## Computed longitudinal speed of sound, bulk modulus, mean nearest-neighbour distance and Poisson's ratio of crystals that contain rubidium

For 9 crystals that contain rubidium, we calculated the longitudinal speed of sound, bulk modulus, mean nearest-neighbour distance and Poisson's ratio with rev-vdW-DF2, using CP2K. The results are given below. Whether each of these crystals can be synthesised is not established by such calculations. Some of them exist only on paper.

| crystal | structure | longitudinal speed of sound (km/s) | bulk modulus (GPa) | mean nearest-neighbour distance (Å) | Poisson's ratio |
|---|---|---|---|---|---|
| CsRbNaScF6 | P4/nmm | 4.3 | 39.6 | 2.2719 | 0.2355 |
| Rb2Ca2BrCl5 | Cmmm | 4.1 | 25.8 | 2.8941 | 0.2701 |
| RbF | rock salt | 3.6 | 28.5 | 2.8341 | 0.2754 |
| RbCdBr3 | cubic perovskite | 3.2 | 28.2 | 2.9897 | 0.3008 |
| Rb2Ge2I3Cl3 | Pmmm | 3.2 | 23.0 | 2.9541 | 0.2784 |
| CsRbCd2Br6 | Fm-3m | 3.2 | 28.2 | 2.9997 | 0.2926 |
| Rb2Sr2I3Cl3 | Pmmm | 3.1 | 18.5 | 3.1831 | 0.3030 |
| Rb2Te | antifluorite | 2.5 | 12.7 | 3.6904 | 0.3019 |
| CsRbPdIBr5 | Imm2 | 2.3 | 14.7 | 2.8209 | 0.2894 |

- The highest Poisson's ratio in the set belongs to Rb2Sr2I3Cl3, at 0.3030, while CsRbNaScF6 has the lowest Poisson's ratio, at 0.2355.
- A higher Poisson's ratio is, in most cases, accompanied by a larger mean nearest-neighbour distance.
- CsRbPdIBr5 departs from this trend. Its Poisson's ratio is higher than that of Rb2Ca2BrCl5 (0.2894 against 0.2701), yet its mean nearest-neighbour distance is smaller (2.8209 Å against 2.8941 Å).
- RbCdBr3 and Rb2Te are close in Poisson's ratio (0.3008 versus 0.3019) but differ clearly in mean nearest-neighbour distance (2.9897 Å versus 3.6904 Å).